**Calculated net spin moments per atom of crystals of three elements**

The table gives the net spin moments per atom calculated for 12 crystals of three elements. The calculations were performed with VASP 6.6.1 at the SCAN level. The structures used here were obtained from a preceding relaxation with PBE. Unlike the other columns, the mean atomic mass is determined by the composition alone and was not calculated.

| crystal | structure | net moment per atom (μB) | mean atomic mass (u) |
|---|---|---|---|
| FeBrCl | P4/nmm | 1.33 | 57 |
| TiBO3 | R-3c | 0.20 | 21 |
| FeCo2Ni | P4/mmm | 1.78 | 58 |
| HfVS4 | Pc | 0.17 | 60 |
| CrMoO4 | Cmmm | 0.00 | 35 |
| CoNiCu2 | P4mm | 0.61 | 61 |
| TiInO3 | R3c | 0.16 | 42 |
| InCoNi | P6_3/mmc | 0.58 | 77 |
| KFeS2 | C2/c | 0.00 | 40 |
| Eu2TeS | P4/mmm | 3.50 | 116 |
| Li8VO6 | R-3 | 0.07 | 13 |
| CoIrMo6 | Pm-3 | 0.34 | 103 |

The mean net spin moment per atom amounts to 0.11 μB for the 4 crystals that contain oxygen and to 1.04 μB for the others. A tendency for the net spin moment per atom to be larger in crystals whose mean atomic mass is higher can be seen in the table. A deviation is observed for CoIrMo6 compared with FeCo2Ni. Its mean atomic mass is higher (103 u against 58 u), but its net spin moment per atom (0.34 μB) is smaller than that of FeCo2Ni (1.78 μB). An additional counterexample is provided by HfVS4 relative to FeBrCl. The higher mean atomic mass is found for HfVS4 (60 u, as opposed to 57 u), while the net spin moment per atom of HfVS4, at 0.17 μB, is smaller than that of FeBrCl at 1.33 μB.